For 10 films that contain silicon, the mean nearest-neighbour distance and surface energy were calculated with SevenNet-0, using SevenNet 0.13.0, and are collected in the following table.

```
crystal,crystal structure,film,mean nearest-neighbour distance (Å),surface energy (J/m²)
MgSiO3(110),Cmcm,5.2 Å,1.77,0.733
SiPbC2(11-20),P3m1,3.4 Å,1.96,0.771
PtSi(001),Pnma,8.9 Å,2.44,0.820
Si2GeSnC2(010),Cm,6.9 Å,1.97,0.839
CoSi2(111),fluorite,12.3 Å,2.30,0.865
LaRhSi3(100),I4mm,6.4 Å,2.53,0.972
PdSi(100),Pnma,8.3 Å,2.48,1.056
Ti2Si3Ge(100),C2,8.4 Å,2.57,1.130
W2MoSi6(001),Fmmm,20.4 Å,2.58,1.298
CoNiSiGe(010),Pmc2_1,5.8 Å,2.28,1.681
```

A tendency can be seen for the surface energy to be higher where the mean nearest-neighbour distance is larger. An exception is seen with LaRhSi3(100) and CoNiSiGe(010): LaRhSi3(100) has the larger mean nearest-neighbour distance (2.53 Å against 2.28 Å), yet its surface energy (0.972 J/m²) is lower than that of CoNiSiGe(010) (1.681 J/m²).